I calculated the mean nearest-neighbour distance, formation energy, density and bulk modulus of 20 crystals that contain antimony with LDA, using SIESTA 5.4.2, and the values are collected in the table below.

| crystal | structure | mean nearest-neighbour distance (Å) | formation energy (eV/atom) | density (g/cm³) | bulk modulus (GPa) |
|---|---|---|---|---|---|
| Mg2SbBr | R3m | 2.72 | −0.671 | 3.314 | 24.3 |
| Mg3Sb | Cu3Au type | 3.14 | −0.221 | 3.708 | 49.5 |
| Ca2MgSbN | P4/mmm | 2.46 | −1.287 | 4.059 | 74.5 |
| CsNa2Sb | Heusler | 3.40 | −0.502 | 4.125 | 22.1 |
| AlGa3SbP3 | P3m1 | 2.39 | −0.268 | 4.262 | 74.1 |
| SrCaSbI | Pmmm | 3.13 | −1.495 | 4.714 | 36.2 |
| Al2InSb2As | P3m1 | 2.61 | −0.169 | 4.753 | 55.9 |
| AlGaSbAs | I2_12_12_1 | 2.50 | −0.260 | 4.803 | 63.9 |
| Zn2SbBr | R3m | 2.57 | −0.151 | 5.043 | 40.8 |
| AlIn2Sb2P | I-4m2 | 2.62 | −0.128 | 5.048 | 56.4 |
| InAlSb2 | R3m | 2.69 | −0.118 | 5.137 | 52.1 |
| In4SbP3 | P-43m | 2.58 | −0.133 | 5.168 | 61.5 |
| In3SbP2 | I-4m2 | 2.60 | −0.122 | 5.238 | 59.1 |
| AlGa2InSb4 | Cm | 2.66 | −0.104 | 5.371 | 52.4 |
| Ga2SbAs | P-4m2 | 2.52 | −0.197 | 5.507 | 61.4 |
| Ga2InSb3 | P3m1 | 2.66 | −0.089 | 5.697 | 50.9 |
| InSb | wurtzite | 2.80 | −0.084 | 5.782 | 46.7 |
| Al2BiSb | P4mm | 2.79 | 0.062 | 6.053 | 31.9 |
| Sb2Te2Se | R3m | 2.96 | −0.170 | 6.481 | 51.4 |
| Bi3Sb5 | R3m | 2.96 | 0.007 | 8.181 | 46.0 |

There is a loose tendency for crystals with a larger mean nearest-neighbour distance to have a lower bulk modulus. An exception I noticed is Mg3Sb: its mean nearest-neighbour distance of 3.14 Å is above the 2.72 Å of Mg2SbBr, but its bulk modulus, 49.5 GPa, is higher than the 24.3 GPa I get for Mg2SbBr.

The same happens with InAlSb2 and Zn2SbBr. The mean nearest-neighbour distance is 2.69 Å for InAlSb2 and 2.57 Å for Zn2SbBr, so the mean nearest-neighbour distance of InAlSb2 is larger, and still the bulk modulus of InAlSb2 (52.1 GPa) is higher than that of Zn2SbBr (40.8 GPa). Split by whether they contain phosphorus, the crystals give mean bulk moduli of 62.8 GPa (those 4) and 47.5 GPa (the rest). The bulk modulus ranges from 22.1 GPa for CsNa2Sb up to 74.5 GPa for Ca2MgSbN.